Minimum direct gaps of crystals of space group Amm2 that contain oxygen

For 12 crystals of space group Amm2 that contain oxygen, the minimum direct gaps shown below come from calculations with PBEsol, run in CP2K. The structures themselves come from an earlier relaxation with r2SCAN. Unlike the other columns, the mean atomic mass needs no calculation, since the formula alone fixes it.

| crystal | minimum direct gap (eV) | mean atomic mass (u) |
|---|---|---|
| MgZnCd2O4 | 0.30 | 47 |
| Nb6PbO16 | 2.30 | 44 |
| BaTi2PbO6 | 2.38 | 54 |
| ZrHfTi2O8 | 2.41 | 41 |
| Zr2HfTiO8 | 2.89 | 45 |
| Hf3TiO8 | 2.89 | 59 |
| KScTi2O6 | 2.94 | 28 |
| BaSrZr2O6 | 3.43 | 50 |
| KScHf2O6 | 3.62 | 54 |
| Hf4ZnCdO10 | 3.64 | 66 |
| Zr2HfSiO8 | 3.65 | 43 |
| KScZr2O6 | 3.67 | 36 |

Whatever connection there may be between minimum direct gap and mean atomic mass, it does not show up in these numbers. Along KScTi2O6 2.94 eV, KScZr2O6 3.67 eV, KScHf2O6 3.62 eV, with a single element moving down its group, the minimum direct gap shifts back and forth rather than in one direction.